Films that contain sulfur: electron affinity, surface energy and minimum direct gap

The table lists the electron affinity, surface energy and minimum direct gap of 16 films that contain sulfur. All values were calculated with LDA in CP2K 2026.2.

```
crystal         crystal structure    film  electron affinity (eV)  surface energy (J/m²)  minimum direct gap (eV)
CdS(10-10)              NiAs type   6.6 Å                   5.012                  0.633                     0.81
GaInSeS(100)               Pmn2_1   5.8 Å                   4.851                  0.718                     0.60
Hg2TeS(11-20)                 R3m   8.8 Å                   4.562                  0.208                     0.69
Ga2S3(010)                     Cc  12.6 Å                   4.551                  0.656                     1.79
AlTlSeS(11-20)                R3m   3.7 Å                   4.359                  0.243                     1.59
Sn2SeS(100)                Pmn2_1   4.1 Å                   4.344                  0.395                     0.93
Sc2GeS4(100)                I-4m2   7.8 Å                   4.303                  0.557                     0.98
Ge2TeS(010)                    Cm  11.9 Å                   4.216                  0.431                     0.83
GeSnS2(010)                    Cm   3.9 Å                   3.950                  0.299                     1.42
Zn5TeS4(100)                I-4m2   5.8 Å                   3.872                  0.599                     1.44
PbS(001)                rock salt  14.6 Å                   3.865                  0.355                     0.51
SnPb2S3(100)                 Immm   8.3 Å                   3.773                  0.403                     1.01
ZnS(10-10)               wurtzite  13.1 Å                   3.739                  0.602                     2.21
Zn2SeS(11-20)                 R3m   7.8 Å                   3.676                  0.557                     2.18
PbSnS2(110)                P4/mmm  11.8 Å                   3.563                  0.263                     0.92
CaSO4(100)                   Cmcm   3.5 Å                   2.305                  0.509                     5.08
```

In this set, the surface energy does not follow the minimum direct gap in any clear way.